Below are 9 crystals of space group Cm. For each one, the table shows the mean nearest-neighbour distance and formation energy that come out of our LDA calculations in VASP.

\begin{tabular}{lrr}
\hline
crystal & mean nearest-neighbour distance (Å) & formation energy (eV/atom) \\
\hline
Zn3SeS2 & 2.3129 & -0.8092 \\
GaIn3N4 & 2.0319 & -0.3071 \\
Hg6Te3SeS2 & 2.6163 & -0.1597 \\
AlGa2InP4 & 2.3624 & -0.3856 \\
Hg7Te5S2 & 2.6574 & -0.1532 \\
ZrHfIn4Si2O14 & 1.8246 & -2.7140 \\
Ni3Sn2Sb2 & 2.5449 & -0.2699 \\
Al3In3Sb5P & 2.5711 & -0.1371 \\
TaReWAsP2 & 2.4581 & -0.3944 \\
\hline
\end{tabular}

If we compare any two crystals, the one with the higher formation energy most often has the larger mean nearest-neighbour distance as well. Compare GaIn3N4 with TaReWAsP2. With −0.3071 eV/atom against −0.3944 eV/atom, GaIn3N4 has the higher formation energy, yet its mean nearest-neighbour distance of 2.0319 Å comes out smaller than the 2.4581 Å we find for TaReWAsP2. Of all these crystals, ZrHfIn4Si2O14 shows the smallest mean nearest-neighbour distance at 1.8246 Å, while Hg7Te5S2 reaches 2.6574 Å, the largest mean nearest-neighbour distance here.